For 20 crystals that contain oxygen I calculated the band gaps with PW91, running the calculations in SIESTA. The table lists the results. Before these calculations, the crystal structures were relaxed with PBE. Unlike the other columns, the mean atomic mass needs no calculation beyond the formula.

```json
[
  {"crystal": "La2CoO4", "structure": "I4/mmm", "mean atomic mass (u)": 57, "band gap (eV)": 0.00},
  {"crystal": "HfO2", "structure": "P2_1/c", "mean atomic mass (u)": 70, "band gap (eV)": 3.94},
  {"crystal": "SrSc2SnO6", "structure": "R32", "mean atomic mass (u)": 39, "band gap (eV)": 1.35},
  {"crystal": "HfGe3O8", "structure": "Pmmm", "mean atomic mass (u)": 44, "band gap (eV)": 0.83},
  {"crystal": "LiNiO2", "structure": "R-3m", "mean atomic mass (u)": 24, "band gap (eV)": 0.00},
  {"crystal": "HfVO4", "structure": "Pc", "mean atomic mass (u)": 49, "band gap (eV)": 0.00},
  {"crystal": "Sr2TiNbO6", "structure": "P4/mmm", "mean atomic mass (u)": 41, "band gap (eV)": 0.00},
  {"crystal": "TiTaPb2O6", "structure": "P4/mmm", "mean atomic mass (u)": 74, "band gap (eV)": 0.00},
  {"crystal": "Sr2HfRuO6", "structure": "I4/m", "mean atomic mass (u)": 55, "band gap (eV)": 0.00},
  {"crystal": "NaScMn2O6", "structure": "I-42m", "mean atomic mass (u)": 27, "band gap (eV)": 0.00},
  {"crystal": "NbO2", "structure": "I4_1/a", "mean atomic mass (u)": 42, "band gap (eV)": 0.24},
  {"crystal": "ScAlGaInO6", "structure": "R3", "mean atomic mass (u)": 35, "band gap (eV)": 3.08},
  {"crystal": "CrFeO3", "structure": "R32", "mean atomic mass (u)": 31, "band gap (eV)": 0.48},
  {"crystal": "CoPdO2", "structure": "R-3m", "mean atomic mass (u)": 49, "band gap (eV)": 0.00},
  {"crystal": "MgZn2O3", "structure": "Imm2", "mean atomic mass (u)": 34, "band gap (eV)": 1.55},
  {"crystal": "Zr2HfGeO8", "structure": "Amm2", "mean atomic mass (u)": 47, "band gap (eV)": 2.30},
  {"crystal": "KNaLa2Sn4O12", "structure": "Pmm2", "mean atomic mass (u)": 50, "band gap (eV)": 0.99},
  {"crystal": "CsW2O6", "structure": "Fd-3m", "mean atomic mass (u)": 66, "band gap (eV)": 0.00},
  {"crystal": "Zr3HfO8", "structure": "Amm2", "mean atomic mass (u)": 48, "band gap (eV)": 4.05},
  {"crystal": "HfO2", "structure": "Pca2_1", "mean atomic mass (u)": 70, "band gap (eV)": 4.24}
]
```

Averaged over the 7 crystals that contain hafnium, the band gap is 2.19 eV. For the rest it is 0.59 eV. Across this table, the mean atomic mass shows no clear dependence on the band gap.